## Point defects in crystals that contain antimony: outward shift of the neighbours, defect formation energy and maximum shift of a host atom

For 13 point defects in crystals that contain antimony, the table gives the outward shift of the neighbours, defect formation energy and maximum shift of a host atom calculated with MACE-MPA-0 in MACE 0.3.16.

```
crystal      crystal structure                                                                        defect  mean outward shift of neighbours (Å)  defect formation energy (eV)  max. shift of a host atom (Å)
KHgSb                 P6_3/mmc                                           Hg-on-Sb antisite, cell of 24 atoms                                −0.034                          0.65                           0.05
GeBiSbTe4                    –            Ge-on-Te antisite (next to 3 Bi and 3 Sb), sheet, cell of 28 atoms                                −0.156                          1.31                           0.27
Bi2Sb2Te3S3                  –                             Te vacancy (site 2 of 3), sheet, cell of 19 atoms                                −0.024                          1.50                           0.22
BiSbO4                    Cmmm                                     O vacancy (3-fold site), cell of 23 atoms                                −0.148                          2.01                           0.18
Mg14SnSb                  Amm2                             Sb-on-Mg antisite (site 4 of 7), cell of 32 atoms                                 0.019                         −0.52                           0.05
AlInSbAs                   R3m                                                  Al vacancy, cell of 27 atoms                                −0.258                          1.51                           0.26
GeSb2Te4                     –                                           Ge vacancy, sheet, cell of 27 atoms                                −0.053                          1.01                           0.21
Ga2In2Sb3As                 Cm                                   Ga vacancy (next to 4 Sb), cell of 31 atoms                                −0.304                          1.23                           0.40
Cu4SbAs                   P4mm                                                  Sb vacancy, cell of 23 atoms                                −0.047                          1.34                           0.09
Ga6Sb2AsP3                  C2                                                  Sb vacancy, cell of 47 atoms                                −0.582                          1.65                           0.73
Al5GaSb6                    Cm                                    Sb vacancy (site 6 of 6), cell of 35 atoms                                −0.298                          3.12                           0.66
Al3InSb4                  Pmm2                             In-on-Al antisite (site 2 of 2), cell of 32 atoms                                 0.126                          0.14                           0.13
RuSb2                     Pnnm  Sb-on-Ru antisite, −2.4% biaxial strain in the (001) plane, cell of 24 atoms                                 0.232                          2.14                           0.28
```

Maximum shift of a host atom averages 0.60 Å among the 3 crystals that contain gallium and 0.17 Å among the others. Crystals with a larger maximum shift of a host atom mostly have a higher defect formation energy as well. Compared with the O vacancy in BiSbO4, the Ga vacancy in Ga2In2Sb3As has the larger maximum shift of a host atom (0.40 Å against 0.18 Å), yet its defect formation energy, at 1.23 eV against 2.01 eV, is lower. The comparison of the Ge vacancy in GeSb2Te4 with the Sb vacancy in Cu4SbAs gives one more exception. Here the Ge vacancy in GeSb2Te4 shows the larger maximum shift of a host atom, 0.21 Å against 0.09 Å, whereas its defect formation energy of 1.01 eV is lower than the value of 1.34 eV for the Sb vacancy in Cu4SbAs. Here the defects carry no charge, and atoms are exchanged with the pure elements in computing their energies.